Listed here are 7 crystals that contain tantalum and their volume per atom and minimum direct gap, each value calculated by CP2K with optB88-vdW.

| crystal | structure | volume per atom (Å³) | minimum direct gap (eV) |
|---|---|---|---|
| TaAlO4 | P-4m2 | 9.9 | 3.078 |
| LuTaO4 | P-4m2 | 11.2 | 2.743 |
| LaTaO4 | P-4m2 | 12.7 | 2.680 |
| RbLiTa2O6 | Pmm2 | 12.8 | 2.482 |
| Ta2MoO8 | Cmm2 | 13.9 | 1.439 |
| TaReMo2S8 | Imm2 | 18.4 | 1.372 |
| TaAlC2 | P6_3mc | 13.1 | 1.236 |

A larger volume per atom generally goes with a smaller minimum direct gap here, though not in every case. Compare Ta2MoO8 and TaAlC2. Ta2MoO8 has a larger volume per atom (13.9 Å³ vs 13.1 Å³), but its minimum direct gap is larger: 1.439 eV vs 1.236 eV. The largest volume per atom belongs to TaReMo2S8 (18.4 Å³), the smallest volume per atom to TaAlO4 (9.9 Å³).